### Computed longitudinal speed of sound and Debye temperature, crystals that contain germanium

Calculated longitudinal speed of sound and Debye temperature for 11 crystals that contain germanium are tabulated here. Method: PBE, program: VASP.

```
crystal               longitudinal speed of sound (km/s)  elastic Debye temperature (K)
GeTe (NiAs type)                                    3.76                         238.65
GeO2 (R32)                                          4.45                         262.53
CoGe (CsCl type)                                    4.82                         293.21
TiGe2SnO6 (R3m)                                     5.60                         376.95
Si4Ge3Sn (P-43m)                                    5.79                         404.79
Ni3Si2Ge (Pmmn)                                     5.83                         416.77
Mg2Ge (antifluorite)                                5.93                         438.39
SiGe (Pmma)                                         6.24                         447.82
Si2Ge3SnN8 (Pm)                                     7.50                         566.11
MnGeO4 (Cmmm)                                       7.90                         654.71
SiGeO4 (I-4m2)                                      8.57                         749.49
```

Ranked by longitudinal speed of sound, the crystals stand in the same order as ranked by Debye temperature, with no exception. Of the entries, 5 contain silicon. Their Debye temperature averages 517.00 K, that of the others 377.41 K. The Debye temperature ranges from 238.65 K for GeTe to 749.49 K for SiGeO4.